Table of films that contain hafnium with surface energy and mean nearest-neighbour distance

This table holds surface energy and mean nearest-neighbour distance of 7 films that contain hafnium. None of it is measured. I calculated everything with PET-MAD-S 1.6 in UPET 0.3.1.

```json
[
  {"crystal": "Hf3Sb2S3(10-10)", "crystal structure": "P-62m", "film": "12.5 Å", "surface energy (J/m²)": 1.24, "mean nearest-neighbour distance (Å)": 2.54},
  {"crystal": "HfSiO4(110)", "crystal structure": "I4_1/amd", "film": "9.4 Å", "surface energy (J/m²)": 1.53, "mean nearest-neighbour distance (Å)": 1.71},
  {"crystal": "HfTaNbC3(010)", "crystal structure": "Imm2", "film": "6.7 Å", "surface energy (J/m²)": 1.72, "mean nearest-neighbour distance (Å)": 2.19},
  {"crystal": "Zr3Hf(0001)", "crystal structure": "P6_3/mmc", "film": "10.2 Å", "surface energy (J/m²)": 1.86, "mean nearest-neighbour distance (Å)": 3.06},
  {"crystal": "ZrHfCu(100)", "crystal structure": "I4mm", "film": "7.9 Å", "surface energy (J/m²)": 2.12, "mean nearest-neighbour distance (Å)": 2.75},
  {"crystal": "HfN(110)", "crystal structure": "rock salt", "film": "6.4 Å", "surface energy (J/m²)": 2.85, "mean nearest-neighbour distance (Å)": 2.17},
  {"crystal": "HfC(110)", "crystal structure": "rock salt", "film": "14.5 Å", "surface energy (J/m²)": 3.76, "mean nearest-neighbour distance (Å)": 2.26}
]
```

In this table the mean nearest-neighbour distance does not follow the surface energy in any clear way.